Calculated work function and density of states near the Fermi level of films that contain phosphorus

This table gives work function and density of states near the Fermi level for 6 films that contain phosphorus. The values are not measured. They were calculated with revPBE, using GPAW 26.7.0. Before these calculations, the structures had been relaxed with PBEsol, which is a different method.

```
crystal             crystal structure                    film  work function (eV)  DOS within 0.2 eV of the Fermi level (states/eV per atom)
Ta10Ga2B3P5(11-20)                  –  8 Å, Ga at the surface               4.606                                                      0.629
Ta2BP(11-20)                        –   8 Å, B at the surface               4.267                                                      0.549
TaNbAsP(100)                     Imm2                   6.7 Å               4.623                                                      0.521
CdSiP2(11-20)                     R3m                   5.9 Å               5.078                                                      0.474
CoP(001)                         Pnma                  10.9 Å               4.951                                                      0.394
MoP2(010)                      Cmc2_1                  22.3 Å               4.709                                                      0.213
```

Among these crystals, the work function ranges from 4.267 eV for Ta2BP(11-20) to 5.078 eV for CdSiP2(11-20). The density of states near the Fermi level and the work function tend to move in opposite directions: a higher density of states near the Fermi level usually goes with a smaller work function.

Compare CdSiP2(11-20) and MoP2(010). CdSiP2(11-20) has the higher density of states near the Fermi level, 0.474 states/eV per atom against 0.213 states/eV per atom. Its work function, however, is larger: 5.078 eV against 4.709 eV. For the 3 crystals that contain tantalum, the mean work function is 4.499 eV, compared with 4.913 eV for the others.